# Calculated formation energy, mean nearest-neighbour distance and minimum direct gap of crystals of space group P2

The formation energy, mean nearest-neighbour distance and minimum direct gap of the 14 crystals of space group P2 in the following table are calculated values, obtained with r2SCAN as implemented in the unnamed code.

\begin{tabular}{lrrr}
\hline
crystal & formation energy (eV/atom) & mean nearest-neighbour distance (Å) & minimum direct gap (eV) \\
\hline
Hg6TeSe3S2 & -0.1944 & 2.487 & 0.908 \\
Pb6TeSe3S2 & -0.6341 & 2.975 & 0.709 \\
Cd6TeSe3S2 & -0.6430 & 2.630 & 0.533 \\
Zn6TeSe3S2 & -0.6448 & 2.443 & 1.004 \\
Hf3SnS8 & -1.3754 & 2.515 & 0.825 \\
SiSn2PbO8 & -1.7720 & 1.905 & 1.514 \\
GaCuW2O8 & -2.0159 & 1.878 & 0.696 \\
ZrSn3O8 & -2.3039 & 2.037 & 3.195 \\
TaNbBi2O8 & -2.3409 & 2.002 & 2.707 \\
SiGeO4 & -2.3808 & 1.651 & 5.156 \\
HfTi2SnO8 & -3.0301 & 1.948 & 3.584 \\
TiSiO4 & -3.0731 & 1.683 & 4.082 \\
HfSiO4 & -3.2270 & 1.708 & 5.274 \\
Sc2TaNbO8 & -3.4271 & 1.947 & 4.186 \\
\hline
\end{tabular}

In general, a larger mean nearest-neighbour distance goes along with a higher formation energy in this set. The tendency does not hold for every pair. Sc2TaNbO8 has the larger mean nearest-neighbour distance (1.947 Å against 1.651 Å for SiGeO4), yet its formation energy of -3.4271 eV/atom is lower than that of SiGeO4, at -2.3808 eV/atom. Along the series Zn6TeSe3S2 2.443 Å, Cd6TeSe3S2 2.630 Å, Hg6TeSe3S2 2.487 Å, the mean nearest-neighbour distance does not change in one direction all the way. Of all the crystals in the table, Pb6TeSe3S2 shows the largest mean nearest-neighbour distance (2.975 Å) and SiGeO4 the smallest (1.651 Å).